The maximum atomic spin moment, volume per atom and density of 6 crystals that contain selenium were computed in GPAW 26.7.0 at the PBE level and are listed here. The mean atomic mass column is derived from each formula rather than computed.

```
crystal             max. spin moment of an atom (μB)  volume per atom (Å³)  density (g/cm³)  mean atomic mass (u)
Ba2VAlSe6 (P4/mmm)                              0.96                25.649              5.4                    83
MnZnSeS (P3m1)                                  4.26                22.946              4.2                    58
TaVSe8 (P422)                                   0.43                22.468              6.4                    86
MnSe2 (Fd-3m)                                   2.96                21.701              5.4                    71
Cr2FeSe2S2 (C2/m)                               2.99                17.398              5.2                    55
Fe5CuSe6 (R-3)                                  2.60                16.090              7.0                    68
```

- In most pairs, the crystal with the higher density has the smaller maximum atomic spin moment.
- Compare Fe5CuSe6 with Ba2VAlSe6: the density is 7.0 g/cm³ against 5.4 g/cm³, while the maximum atomic spin moment is 2.60 μB against 0.96 μB, so Fe5CuSe6 has the larger maximum atomic spin moment despite the higher density.
- Of all entries, Fe5CuSe6 reaches the highest density (7.0 g/cm³) and MnZnSeS the lowest (4.2 g/cm³).